### Calculated bulk modulus and longitudinal speed of sound of crystals that contain tungsten

We calculated the bulk modulus and longitudinal speed of sound of 12 crystals that contain tungsten with PBE, using Quantum ESPRESSO 7.5. The results are collected in the table.

| crystal | bulk modulus (GPa) | longitudinal speed of sound (km/s) |
|---|---|---|
| Rb2WI6 (Fm-3m) | 9.1 | 1.7 |
| Rb2WBr6 (Fm-3m) | 10.0 | 1.9 |
| Rb2WCl6 (Fm-3m) | 10.8 | 2.2 |
| Ca2WMoO8 (I-4) | 73.0 | 4.8 |
| WPb2 (P6_422) | 92.0 | 3.0 |
| MgZnW2O8 (P2) | 135.6 | 5.4 |
| WO3 (Cmcm) | 147.7 | 5.9 |
| Li2WGeO6 (R-3) | 160.4 | 7.0 |
| WO3 (P6/mmm) | 177.4 | 7.2 |
| WO3 (ReO3 type) | 233.8 | 7.7 |
| TaW (CsCl type) | 246.2 | 4.4 |
| WMoSiC (Pmm2) | 248.9 | 6.2 |

As a rule, the longitudinal speed of sound is higher where the bulk modulus is higher, though the rule is not strict. One exception is TaW. Its bulk modulus is higher than that of WO3 (Cmcm) (246.2 GPa against 147.7 GPa), and still its longitudinal speed of sound, at 4.4 km/s, is lower than that of WO3 (Cmcm), at 5.9 km/s.

Another such case is WMoSiC compared with WO3 (P6/mmm). The bulk modulus of WMoSiC, 248.9 GPa, is higher than the 177.4 GPa found for WO3 (P6/mmm), yet the longitudinal speed of sound of WMoSiC (6.2 km/s) is lower than that of WO3 (P6/mmm) (7.2 km/s). Averaged over the 3 crystals that contain rubidium, the bulk modulus is 10.0 GPa. The remaining crystals give a mean of 168.3 GPa. Of the crystals in the table, WMoSiC has the highest bulk modulus (248.9 GPa) and Rb2WI6 the lowest (9.1 GPa).